The table listed the Young's modulus, longitudinal speed of sound and volume per atom of 12 crystals that contain zinc, calculated with MACE-MPA-0+D3(BJ) in MACE.

| crystal | structure | Young's modulus (GPa) | longitudinal speed of sound (km/s) | volume per atom (Å³) |
|---|---|---|---|---|
| ZnSO4 | F-43m | 27 | 6.0 | 20.36 |
| Zn2Cd2TeSe3 | Fmm2 | 46 | 3.7 | 27.07 |
| Zn4Te3Se | Pm | 54 | 3.8 | 27.05 |
| Zn5TeC2 | P-62m | 54 | 3.8 | 16.72 |
| Mg2ZnCd5O8 | Pm | 65 | 4.9 | 14.72 |
| ZnTe | P6_222 | 70 | 3.9 | 25.40 |
| Mg2ZnCdO4 | Pm | 88 | 5.8 | 12.97 |
| Zn3SeS2 | C222 | 89 | 4.9 | 18.66 |
| Mg2Zn3HgO6 | C2 | 90 | 5.2 | 12.84 |
| ScZn2Ga3O8 | R-3m | 185 | 6.9 | 11.00 |
| Sc3Zn2GaO8 | R-3m | 189 | 7.6 | 11.70 |
| Mg4ZnO5 | C2/m | 267 | 8.5 | 9.44 |

Mg4ZnO5 showed the highest longitudinal speed of sound in the table (8.5 km/s), while the lowest longitudinal speed of sound, 3.7 km/s, was found for Zn2Cd2TeSe3. The table showed a tendency for crystals of higher longitudinal speed of sound to have a smaller volume per atom.

Not every crystal followed this tendency. ZnSO4, with a longitudinal speed of sound of 6.0 km/s, had a higher longitudinal speed of sound than Mg2ZnCd5O8 (4.9 km/s), yet its volume per atom of 20.36 Å³ was larger than the 14.72 Å³ of Mg2ZnCd5O8. A mean longitudinal speed of sound of 3.8 km/s was found for the 4 crystals that contain tellurium, compared with 6.2 km/s for the remainder.